Work function and density of states near the Fermi level for films that contain aluminium

For 14 films that contain aluminium, the work function and density of states near the Fermi level were calculated in the unnamed plane-wave code at the r2SCAN+SOC level and are listed in the table. The geometries used here were relaxed with PBEsol in a separate step.

```
crystal,crystal structure,film,work function (eV),DOS within 0.2 eV of the Fermi level (states/eV per atom)
Al2RhOs(110),Heusler,12.7 Å,4.870,0.468
Ta10Al2B3P5(11-20),–,"8 Å, Al at the surface",4.742,0.569
TiAlRu2(110),Heusler,17.0 Å,4.607,0.713
NbAlMo(11-20),P3m1,9.0 Å,4.416,0.834
Al4CuW(110),Cmme,6.7 Å,4.325,0.559
Al2CuAg(11-20),P-6m2,8.5 Å,4.201,0.324
Ti6Al5Ga(001),C2/m,5.9 Å,4.167,1.137
Al2Sn(0001),P6_222,13.0 Å,4.038,0.439
MgAl5(010),–,"7 Å, Al at the surface",3.936,0.439
MgAl3Si2(010),–,"7 Å, Si at the surface",3.881,0.331
MgAl3In2(010),–,"7 Å, In at the surface",3.843,0.415
Th2AlCu3(10-11),–,"10 Å, Al at the surface",3.432,0.630
Th8Sc2Al5(101),–,"11 Å, Sc at the surface",3.429,1.075
La2Al2I(11-20),P6_3/mmc,4.4 Å,3.245,0.931
```

At the two ends of the density of states near the Fermi level range are Ti6Al5Ga(001), with 1.137 states/eV per atom, and Al2CuAg(11-20), with 0.324 states/eV per atom. Knowing the work function of a crystal in this table says little about its density of states near the Fermi level.